VASP calculations with MS2 give the band gaps listed here for 16 crystals of 5 elements. Structures had been relaxed with PBE before these calculations. Unlike the other columns, mean atomic mass needs no calculation beyond the formula.

```
crystal         structure  band gap (eV)  mean atomic mass (u)
Ba2Pd4SbAsP2         I4mm           0.00                 95.90
ZrTiTa2Si3Ge           Pm           0.00                 82.23
HfTiWMoO8            Pmmm           0.00                 52.84
Y2Re4SiGeC2          Amm2           0.00                104.74
In4Ag3AuI4N4           C2           0.00                 96.47
ScGeSbTe2Se2        I-4m2           0.00                 93.21
Al3In3Bi2SbAs3         Cm           0.00                 99.16
SrMnFeAsO6             R3           1.31                 36.93
ZrSi2GeSn2N8           Pm           1.54                 40.68
ScAlGaInS6             R3           1.98                 44.88
Ba4ZrTiSn2O12      I4/mmm           2.20                 55.89
SrHfTiPbO6            I-4           2.82                 61.72
Li2AlInW4O16           C2           3.01                 47.79
HfTiSiGeO8          I-4m2           3.09                 37.92
Rb3AgAu2C6N6          P-1           3.27                 50.80
YTaSiGeO8           I-4m2           3.52                 41.55
```

The band gap and the mean atomic mass tend to move in opposite directions: a larger band gap mostly comes with a lower mean atomic mass. Compare Rb3AgAu2C6N6 and SrMnFeAsO6: the band gap is larger for Rb3AgAu2C6N6 (3.27 eV, against 1.31 eV), but the mean atomic mass is higher (50.80 u, against 36.93 u).

These calculations do not show whether all of these crystals can be made. Some exist only on paper.